# Values of minimum direct gaps across crystals of space group C2/m

For this entry we calculated the minimum direct gaps of 7 crystals of space group C2/m, using r2SCAN+D3(BJ) as implemented in VASP 6.6.1. We did not relax the structures again here. They come from an earlier relaxation with r2SCAN. The mean atomic mass column is taken from the formula, not from any of the runs.

```
crystal   minimum direct gap (eV)  mean atomic mass (u)
CdBiS2Br                      2.1                 93.08
LaLuS3                        2.5                 82.01
In2S3                         1.0                 65.16
LaLuSe3                       1.6                110.16
CdSbS2Br                      1.9                 75.64
LaLuO3                        4.4                 72.38
InCdS2Br                      1.9                 74.25
```

The largest minimum direct gap belongs to LaLuO3, with 4.4 eV, and the smallest minimum direct gap to In2S3, with 1.0 eV. Plotting the minimum direct gap against the mean atomic mass for this set gives no clear pattern.